The table lists the maximum shift of a host atom and density of states near the Fermi level of 17 boron interstitials, calculated with PBE in VASP 6.6.1.

```
crystal    crystal structure                                                                     defect  max. shift of a host atom (Å)  DOS within 0.4 eV of the Fermi level (states/eV per atom)
Al12Mo                  Im-3                                           B interstitial, cell of 27 atoms                          0.218                                                      0.297
WMoN2                   P3m1                                           B interstitial, cell of 37 atoms                          1.102                                                      0.571
HfTiN2                 P-6m2                                           B interstitial, cell of 37 atoms                          0.588                                                      0.326
TaNbC                   P3m1                                           B interstitial, cell of 28 atoms                          0.092                                                      0.362
HfTi2N3                P-3m1                                           B interstitial, cell of 25 atoms                          0.460                                                      0.381
Hf4Al2CN               P-3m1                                           B interstitial, cell of 33 atoms                          0.274                                                      0.352
LuS                rock salt                                           B interstitial, cell of 33 atoms                          1.175                                                      0.368
Ti                       hcp                                           B interstitial, cell of 37 atoms                          0.124                                                      1.202
FePt                  P4/mmm  B interstitial, +1.6% biaxial strain in the (001) plane, cell of 33 atoms                          0.140                                                      0.779
HfTi2CN2                P3m1                                           B interstitial, cell of 25 atoms                          0.523                                                      0.349
InAg9SnSb               P4mm                                           B interstitial, cell of 25 atoms                          0.261                                                      0.290
Co3NiSi8                Cmmm                                           B interstitial, cell of 25 atoms                          1.676                                                      0.208
FeSi2                 P4/mmm                                           B interstitial, cell of 25 atoms                          0.194                                                      0.440
WMoSi4                  Pmmn                                           B interstitial, cell of 25 atoms                          0.267                                                      0.237
MgIn3Pt2                 R3m                                           B interstitial, cell of 25 atoms                          0.639                                                      0.401
LaB2C2                P4/mbm                                           B interstitial, cell of 31 atoms                          0.122                                                      0.181
TaNbN                   P31m                                           B interstitial, cell of 28 atoms                          0.111                                                      0.462
```

The B interstitial in Co3NiSi8 has the largest maximum shift of a host atom in the table, 1.676 Å, and the B interstitial in TaNbC the smallest, 0.092 Å. The density of states near the Fermi level does not follow the maximum shift of a host atom in any clear way here. With a maximum shift of a host atom of 0.124 Å for the B interstitial in Ti and 0.122 Å for the B interstitial in LaB2C2, the two are almost equal in maximum shift of a host atom. Their density of states near the Fermi level, at 1.202 states/eV per atom and 0.181 states/eV per atom, is not.